**Crystals that contain silicon and their net spin moment per atom and mean nearest-neighbour distance**

We calculated the net spin moment per atom and mean nearest-neighbour distance of 11 crystals that contain silicon at the PBEsol level with VASP. The values are listed in the table below.

```
crystal                net moment per atom (μB)  mean nearest-neighbour distance (Å)
La4MnFe3Si4 (P-4m2)                        0.13                                 2.55
PdMoSi (half-Heusler)                      0.58                                 2.53
GdRu2Si2 (I4/mmm)                          1.42                                 2.52
NiMoSi (half-Heusler)                      0.44                                 2.40
Ti3Co3Si2Ge (P-6)                          0.00                                 2.40
VNi2Pd3Si2Ge (Pm)                          0.16                                 2.38
CoMoSi (half-Heusler)                      0.18                                 2.38
Co5PtSi3 (Amm2)                            0.43                                 2.25
Cu2SiSnO6 (R3)                             0.20                                 1.88
Mg2Cu2SiGeO8 (Imm2)                        0.14                                 1.81
Fe2SiO4 (spinel)                           1.14                                 1.78
```

For the crystals considered here, knowing the net spin moment per atom gives little indication of the mean nearest-neighbour distance. Across the table, the net spin moment per atom is largest for GdRu2Si2 (1.42 μB) and smallest for Ti3Co3Si2Ge (0.00 μB).